Calculations with SevenNet-0+D3(BJ), run in SevenNet, provide the density and volume per atom of the 11 crystals of three elements in the table below. The mean atomic mass in the table follows from the formula rather than from the calculations.

| crystal | mean atomic mass (u) | density (g/cm³) | volume per atom (Å³) |
|---|---|---|---|
| Li3AsO4 (Pnma) | 19.97 | 3.1 | 10.79 |
| TiSi3O8 (R3m) | 21.68 | 1.9 | 18.87 |
| ZnIn2Se4 (Ama2) | 87.27 | 5.4 | 26.78 |
| ZnSnP2 (Aem2) | 61.51 | 4.5 | 22.45 |
| Bi4Te3Se3 (Pm) | 145.56 | 8.2 | 29.50 |
| MgZn2O3 (P2/m) | 33.84 | 5.8 | 9.76 |
| PbGeO3 (cubic perovskite) | 65.57 | 9.4 | 11.58 |
| Sr2Br2O (Cmmm) | 70.21 | 4.4 | 26.39 |
| BaSeS (Cc) | 82.79 | 4.5 | 30.87 |
| W2SeS3 (Cm) | 90.47 | 8.4 | 17.94 |
| BaTiO3 (R3m) | 46.64 | 5.9 | 13.13 |

In most cases, a crystal with a larger volume per atom also shows a higher mean atomic mass. TiSi3O8 runs against this tendency: its volume per atom is larger than that of PbGeO3 (18.87 Å³ against 11.58 Å³), yet its mean atomic mass is lower (21.68 u against 65.57 u). The comparison of Sr2Br2O with W2SeS3 shows the same kind of departure. With 26.39 Å³ against 17.94 Å³, Sr2Br2O has the larger volume per atom, but its mean atomic mass of 70.21 u is lower than that of W2SeS3, which is 90.47 u. The smallest volume per atom belongs to MgZn2O3 (9.76 Å³), the largest volume per atom to BaSeS (30.87 Å³).